The numbers below are calculated, not measured. They give degree of spin polarisation near the Fermi level and density of states near the Fermi level for 7 crystals that contain manganese, from PBEsol runs in GPAW 26.7.0. The mean atomic mass isn't a calculated result. It follows from the formula.

```json
[
  {"crystal": "MnCo2Ni (P4/mmm)", "degree of spin polarisation (%)": 42, "DOS within 0.2 eV of the Fermi level (states/eV per atom)": 1.408, "mean atomic mass (u)": 58},
  {"crystal": "MnFe (Cmme)", "degree of spin polarisation (%)": 43, "DOS within 0.2 eV of the Fermi level (states/eV per atom)": 1.404, "mean atomic mass (u)": 55},
  {"crystal": "Mn2Fe5Co (Amm2)", "degree of spin polarisation (%)": 36, "DOS within 0.2 eV of the Fermi level (states/eV per atom)": 1.176, "mean atomic mass (u)": 56},
  {"crystal": "MnW (Cmm2)", "degree of spin polarisation (%)": 44, "DOS within 0.2 eV of the Fermi level (states/eV per atom)": 1.025, "mean atomic mass (u)": 119},
  {"crystal": "MnFe3Ni4 (P2/m)", "degree of spin polarisation (%)": 17, "DOS within 0.2 eV of the Fermi level (states/eV per atom)": 0.946, "mean atomic mass (u)": 57},
  {"crystal": "Mn3Fe3Sn2 (P4mm)", "degree of spin polarisation (%)": 19, "DOS within 0.2 eV of the Fermi level (states/eV per atom)": 0.674, "mean atomic mass (u)": 71},
  {"crystal": "MnFeSi4 (I422)", "degree of spin polarisation (%)": 7, "DOS within 0.2 eV of the Fermi level (states/eV per atom)": 0.492, "mean atomic mass (u)": 37}
]
```

Crystals with a higher degree of spin polarisation near the Fermi level mostly have a higher density of states near the Fermi level as well. It's a tendency, not a rule. The trend breaks for MnW and MnCo2Ni. Their degrees of spin polarisation near the Fermi level are 44 % and 42 %, their densities of states near the Fermi level 1.025 states/eV per atom and 1.408 states/eV per atom. So MnW has the higher degree of spin polarisation near the Fermi level but a lower density of states near the Fermi level.